### Calculated Young's modulus, minimum optical phonon frequency, elastic constant C11 and elastic constant C13 of crystals of space group P4/mmm

For 12 crystals of space group P4/mmm, the Young's modulus, minimum optical phonon frequency, elastic constant C11 and elastic constant C13 were calculated with PBE, using the unnamed plane-wave code, and are collected in the table that follows.

| crystal | Young's modulus (GPa) | min. optical phonon at Γ (cm⁻¹) | C11 (GPa) | C13 (GPa) |
|---|---|---|---|---|
| AlCo2W | 346 | 151 | 446.06 | 155.29 |
| TaAlRu2 | 307 | 133 | 396.41 | 138.09 |
| Ba2TaAlO6 | 256 | 95 | 307.25 | 99.31 |
| Ba2TiSnO6 | 236 | -283 | 262.35 | 90.36 |
| LaTi2AgO6 | 209 | -70 | 311.75 | 134.16 |
| ScPb2SbO6 | 197 | -134 | 239.54 | 86.41 |
| BaLaCu2O6 | 188 | 82 | 239.34 | 91.86 |
| CoRuSi4 | 152 | 134 | 229.73 | 159.33 |
| TiAlCu2 | 132 | 120 | 196.50 | 116.72 |
| Ni2AuSn | 112 | 56 | 219.29 | 135.10 |
| CoSnPF | 74 | -120 | 76.79 | 32.26 |
| CaLa2CdAg4 | 36 | 14 | 70.52 | 44.61 |

In most cases, the crystals whose minimum optical phonon frequency is higher are also those whose elastic constant C13 is higher. One exception is BaLaCu2O6. Its minimum optical phonon frequency of 82 cm⁻¹ exceeds the -70 cm⁻¹ of LaTi2AgO6, while its elastic constant C13, at 91.86 GPa, is lower than that of LaTi2AgO6, at 134.16 GPa. Consider, too, Ba2TaAlO6 and Ni2AuSn. Here Ba2TaAlO6 has the higher minimum optical phonon frequency, 95 cm⁻¹ against 56 cm⁻¹, while its elastic constant C13 of 99.31 GPa is lower than that of Ni2AuSn (135.10 GPa). Where the table lists a negative phonon frequency, the frequency is in fact imaginary. We conclude that the structure, as given, is not stable.